For 11 crystals that contain hafnium, the effective electron mass and effective hole mass were calculated with r2SCAN. The program used was VASP. The table below shows the results. Unlike the other columns, the mean atomic mass is fixed by the formula and needs no calculation.

```
crystal	mean atomic mass (u)	electron mass (mₑ)	hole mass (mₑ)
HfPtGe (half-Heusler)	148.7	0.999	0.307
HfNiGe (half-Heusler)	103.3	0.641	0.476
HfGe2N4 (spinel)	54.3	0.742	0.877
Hf3GeO8 (P-4m2)	61.3	0.388	1.421
HfSiGeSnO8 (Cmmm)	43.8	0.376	1.548
HfSnO4 (P-42_1m)	60.2	0.429	1.705
HfO2 (Pbca)	70.2	0.934	1.714
ZrHfTi2O8 (Pm)	41.1	1.382	1.911
Zr3HfO8 (Pmmm)	48.3	0.893	1.942
HfInCuO4 (Imma)	60.1	0.528	2.062
HfWO5 (Pm)	63.2	0.744	2.197
```

Of all crystals in the table, ZrHfTi2O8 has the largest effective electron mass and HfSiGeSnO8 the smallest. In this table, the effective electron mass and the mean atomic mass show no clear relation.

Keep in mind that a calculated crystal is not necessarily one that can be made. Some of the crystals here exist only on paper.